So far I have finished 8 crystals of space group I-42d that contain sulfur. The table shows their formation energy, mean nearest-neighbour distance, lattice parameter c and minimum optical phonon frequency, all calculated with PET-OMat-S in UPET.

| crystal | formation energy (eV/atom) | mean nearest-neighbour distance (Å) | c (Å) | min. optical phonon at Γ (cm⁻¹) |
|---|---|---|---|---|
| Hg2SeS | -0.1561 | 2.63 | 12.2574 | 22 |
| Ga2SiS | -0.2661 | 2.42 | 11.3844 | 82 |
| InAuS2 | -0.2947 | 2.53 | 11.6020 | -32 |
| NaInS2 | -0.8839 | 2.57 | 10.7271 | 77 |
| LiInS2 | -0.9582 | 2.47 | 11.2703 | 88 |
| LiGaS2 | -1.0377 | 2.34 | 10.4244 | 119 |
| LiAlS2 | -1.2968 | 2.32 | 10.3044 | 134 |
| LiYS2 | -1.6770 | 2.54 | 12.2133 | 86 |

I find the highest formation energy for Hg2SeS, at -0.1561 eV/atom, and the lowest formation energy for LiYS2, at -1.6770 eV/atom. I see a general tendency for a higher minimum optical phonon frequency to go with a lower formation energy. The trend fails for LiGaS2 and LiYS2. LiGaS2 leads in minimum optical phonon frequency, 119 cm⁻¹ to 86 cm⁻¹, and yet its formation energy of -1.0377 eV/atom is higher than the -1.6770 eV/atom of LiYS2. The formation energy grows steadily along LiAlS2 -1.2968 eV/atom, LiGaS2 -1.0377 eV/atom, LiInS2 -0.9582 eV/atom, where one element is replaced by the next one down its group. A note on the phonon table: I give imaginary frequencies as negative values. Wherever one appears, the structure is not stable in the form shown.